### Calculated degree of spin polarisation near the Fermi level, density of states near the Fermi level and net spin moment per atom of crystals that contain niobium

Calculations with rSCAN in VASP have now been completed for 6 crystals that contain niobium, and the table presents the resulting degree of spin polarisation near the Fermi level, density of states near the Fermi level and net spin moment per atom. The geometries were not relaxed in the present calculations. They had been relaxed earlier with PBE. It should be stated that the mean atomic mass follows from the formula alone and is not a calculated quantity.

| crystal | structure | degree of spin polarisation (%) | DOS within 0.2 eV of the Fermi level (states/eV per atom) | mean atomic mass (u) | net moment per atom (μB) |
|---|---|---|---|---|---|
| Nb3Mn3Al2 | R3m | 16.8 | 0.67 | 62.2 | 0.849 |
| NbMnP2 | P-3m1 | 30.0 | 0.57 | 52.4 | 0.628 |
| NbFePb2O6 | Amm2 | 53.3 | 0.09 | 65.9 | 0.493 |
| Ba2NbFeO6 | Amm2 | 65.7 | 0.14 | 51.9 | 0.472 |
| NbRuO4 | Cmmm | 68.6 | 0.39 | 43.0 | 0.205 |
| Sr2NbRuO6 | I4/m | 99.9 | 0.32 | 46.5 | 0.100 |

Sorted by net spin moment per atom, the crystals appear in exactly the reverse order of their sorting by degree of spin polarisation near the Fermi level, without exception. Of the crystals in the table, Nb3Mn3Al2 has the largest net spin moment per atom, at 0.849 μB, and Sr2NbRuO6 the smallest, at 0.100 μB.